SevenNet calculations with SevenNet-l3i5 gave the mean nearest-neighbour distance and density of the 12 crystals of space group I4/mmm that contain nitrogen tabulated below. Mean atomic mass is derived from composition and is not a calculated result.

```
crystal    mean nearest-neighbour distance (Å)  density (g/cm³)  mean atomic mass (u)
Hf4N3                                    2.232             13.4                108.00
Hf2TiN2O                                 2.202             11.2                 74.81
MgCd2N2                                  2.117              5.9                 55.43
TiNb4N5                                  2.161              7.5                 48.95
Sr2MgN2                                  2.249              3.7                 45.51
HfAl2CN2                                 1.972              7.4                 45.41
Zr2N2O                                   2.062              4.1                 45.29
Y2Sc2InN5                                2.289              5.7                 45.26
Sc3In2N5                                 2.264              5.9                 43.45
Sc2AlInN4                                2.151              5.3                 35.97
Al3InN4                                  2.054              5.4                 31.47
Sc2AlGaN4                                2.132              4.8                 30.33
```

The mean nearest-neighbour distance ranges from 1.972 Å for HfAl2CN2 to 2.289 Å for Y2Sc2InN5. Knowing the mean nearest-neighbour distance says little here about the mean atomic mass.